What follows is a table of 8 crystals with the rock-salt structure. For each, the Debye temperature and volume per atom come from calculations with AM05, carried out in VASP 6.6.1.

| crystal | elastic Debye temperature (K) | volume per atom (Å³) |
|---|---|---|
| NaBr | 208.71 | 27.0 |
| InN | 492.40 | 12.5 |
| LaN | 393.35 | 18.1 |
| MgS | 571.32 | 17.4 |
| LaS | 312.36 | 24.5 |
| SnTe | 223.78 | 31.2 |
| SnS | 290.88 | 23.7 |
| SrS | 331.94 | 27.0 |

There is a general tendency in the table for a higher Debye temperature to go along with a smaller volume per atom. The tendency does not hold everywhere. Compared with SnS, SrS has a higher Debye temperature (331.94 K against 290.88 K) but a larger volume per atom (27.0 Å³ against 23.7 Å³).